For each of 11 films that contain niobium, the table gives mean nearest-neighbour distance and surface energy. The values come from calculations with PET-OMat-S, carried out in UPET.

| crystal | crystal structure | film | mean nearest-neighbour distance (Å) | surface energy (J/m²) |
|---|---|---|---|---|
| NbCo6Ge6(10-11) | P6/mmm | 7.5 Å | 2.418 | 1.410 |
| TiNbAl2Ru4(10-10) | R-3m | 3.7 Å | 2.475 | 2.637 |
| TiNbAl4(010) | Amm2 | 5.9 Å | 2.714 | 1.874 |
| YNbPd(110) | I4mm | 11.4 Å | 2.805 | 1.153 |
| NbW3C4(100) | Imm2 | 5.9 Å | 2.090 | 3.292 |
| Nb2AsP(010) | Cm | 6.8 Å | 2.496 | 2.302 |
| NbWMo(010) | Fmm2 | 11.3 Å | 2.724 | 2.741 |
| Ta2NbN3(10-10) | P-62m | 13.5 Å | 2.069 | 2.808 |
| HfNbCN(11-20) | R3m | 8.0 Å | 2.141 | 2.668 |
| NbIrSi(001) | Pnma | 7.3 Å | 2.487 | 2.633 |
| Nb2WCN2(010) | Amm2 | 8.9 Å | 2.160 | 2.775 |

The surface energy is highest for NbW3C4(100) (3.292 J/m²) and lowest for YNbPd(110) (1.153 J/m²). A higher surface energy mostly goes with a smaller mean nearest-neighbour distance in this set. An exception is NbWMo(010): its surface energy is higher than that of NbCo6Ge6(10-11) (2.741 J/m² against 1.410 J/m²), but its mean nearest-neighbour distance is larger (2.724 Å against 2.418 Å).